The table summarizes the longitudinal speed of sound, bulk modulus and lattice parameter a computed for 8 crystals of space group Cmm2 that contain oxygen, using the SevenNet-l3i5 method as implemented in SevenNet 0.13.0.

```
crystal,longitudinal speed of sound (km/s),bulk modulus (GPa),a (Å)
SiGePb2O8,5.3,131.51,6.6452
Mg2Bi3SbO12,5.3,121.01,6.8923
HfTiTa2O8,6.0,193.61,6.8110
Ba3Ti2SnO9,6.2,126.36,5.7457
Mg2BiSb3O12,6.3,143.55,6.7351
HfGe2SnO8,6.9,195.23,6.5776
HfTiNb2O8,7.0,203.47,6.8324
SiGeSn2O8,7.6,198.42,6.4757
```

The upper end of the bulk modulus range is occupied by HfTiNb2O8 (203.47 GPa) and the lower end by Mg2Bi3SbO12 (121.01 GPa). A higher longitudinal speed of sound is generally accompanied by a higher bulk modulus, although the trend is not strict. An exception is provided by Ba3Ti2SnO9 and SiGePb2O8: Ba3Ti2SnO9 has the higher longitudinal speed of sound (6.2 km/s against 5.3 km/s), yet its bulk modulus is lower (126.36 GPa against 131.51 GPa). The 3 crystals that contain hafnium show a mean bulk modulus of 197.44 GPa, compared with 144.17 GPa for the remaining ones.